Point defects in crystals that contain indium: distance to the site's neighbours and change in volume per atom

This table covers 9 point defects in crystals that contain indium. For each crystal it gives distance to the site's neighbours and change in volume per atom. The values come from PBEsol calculations run in VASP 6.6.1.

| crystal | crystal structure | defect | mean distance to neighbours (Å) | change in volume (%) |
|---|---|---|---|---|
| AlIn2Sb3 | Cm | 25% Ti | 2.714 | -2.14 |
| InN | rock salt | B-doped, cell of 32 atoms | 2.364 | 1.63 |
| In2AsP | R3m | Pb-doped, cell of 28 atoms | 2.722 | 1.63 |
| InNi6As | P4/mmm | Al-doped, cell of 32 atoms | 2.524 | -1.61 |
| InAu3 | Pmmn | 12.5% Cd | 2.929 | -0.35 |
| InSb | I-4m2 | 12.5% Pb, +1.5% biaxial strain in the (001) plane | 2.950 | 1.84 |
| Al5InAs6 | Cm | 6.67% Zn | 2.447 | -0.27 |
| CrInO3 | R3c | Ni-doped, cell of 40 atoms | 2.060 | -0.34 |
| In2SbAs | P-4m2 | 25% Zn | 2.535 | -6.54 |

The largest distance to the site's neighbours in the table is that of InSb with 12.5% Pb, 2.950 Å. The smallest is that of Ni-doped CrInO3, 2.060 Å. In this table, the change in volume per atom and the distance to the site's neighbours show no clear relation.